Listed here are 9 point defects in crystals that contain carbon together with their defect formation energy, outward shift of the neighbours and maximum shift of a host atom. The calculations used PET-MAD-S 1.6 as implemented in UPET.

```
crystal  crystal structure                                             defect  defect formation energy (eV)  mean outward shift of neighbours (Å)  max. shift of a host atom (Å)
TaNbC2               P-6m2                Nb-on-Ta antisite, cell of 32 atoms                           0.1                                 0.011                           0.01
Hf2CN                P-3m1                        C vacancy, cell of 35 atoms                           1.7                                 0.076                           0.14
Si2Ge5C               P3m1  C-on-Si antisite (next to 4 Ge), cell of 32 atoms                           1.8                                -0.253                           0.27
TaAl2C2           P6_3/mmc                        C vacancy, cell of 39 atoms                           0.5                                -0.002                           0.06
Si2GeC                 R3m  Ge-on-Si antisite (next to 1 C), cell of 28 atoms                           0.5                                 0.031                           0.06
Zr3TaC4               R-3m         Zr vacancy (site 2 of 2), cell of 31 atoms                           9.0                                 0.073                           0.08
Ge7C                 P-3m1         Ge vacancy (site 5 of 7), cell of 47 atoms                           2.0                                -0.415                           0.47
Zr2CN               P4/mmm         Zr vacancy (next to 6 N), cell of 47 atoms                           3.2                                 0.095                           0.11
Ta2NbC3              P-3m1         C vacancy (next to 6 Ta), cell of 23 atoms                           0.7                                 0.022                           0.04
```

- Maximum shift of a host atom ranges from 0.01 Å for the Nb-on-Ta antisite in TaNbC2 up to 0.47 Å for the Ge vacancy in Ge7C.
- On the whole, defect formation energy follows maximum shift of a host atom: where the maximum shift of a host atom is larger, the defect formation energy tends to be higher.
- The C-on-Si antisite in Si2Ge5C and the Zr vacancy in Zr3TaC4 go against this: the C-on-Si antisite in Si2Ge5C has the larger maximum shift of a host atom of the two (0.27 Å against 0.08 Å), yet its defect formation energy is lower, 1.8 eV against 9.0 eV.
- The mean maximum shift of a host atom is 0.27 Å among the 3 crystals that contain germanium and 0.07 Å among the others.

These are neutral defects, and their energies take the pure elements as the source and sink of atoms.